**Table of ionisation energy, electron affinity and mean nearest-neighbour distance: films that contain tellurium**

The table below lists the ionisation energy, electron affinity and mean nearest-neighbour distance of 7 films that contain tellurium, all calculated with r2SCAN in VASP 6.6.1.

```
crystal,crystal structure,film,ionisation energy (eV),electron affinity (eV),mean nearest-neighbour distance (Å)
ZnHg2Te3(010),Imm2,20.6 Å,5.158,4.5,2.7067
Cd4TeSeS2(010),Cm,6.4 Å,5.956,3.8,2.5558
Cd5Te4Se(100),I-4m2,4.5 Å,5.628,3.5,2.7146
K2Te(111),antifluorite,19.0 Å,3.645,1.1,3.5335
YbTe(001),rock salt,12.5 Å,4.910,2.9,3.1116
Ge2Sb2Te5(010),Cm,12.0 Å,4.615,4.1,2.7755
Pb2TeS(11-20),R-3m,6.7 Å,4.464,4.4,2.9297
```

Ionisation energy and mean nearest-neighbour distance broadly run against each other here: a higher ionisation energy usually comes with a smaller mean nearest-neighbour distance. It does not hold for Cd5Te4Se(100) against ZnHg2Te3(010): ionisation energy 5.628 eV against 5.158 eV, but mean nearest-neighbour distance 2.7146 Å against 2.7067 Å, so the mean nearest-neighbour distance of Cd5Te4Se(100) is larger. The mean nearest-neighbour distance is largest for K2Te(111) (3.5335 Å) and smallest for Cd4TeSeS2(010) (2.5558 Å).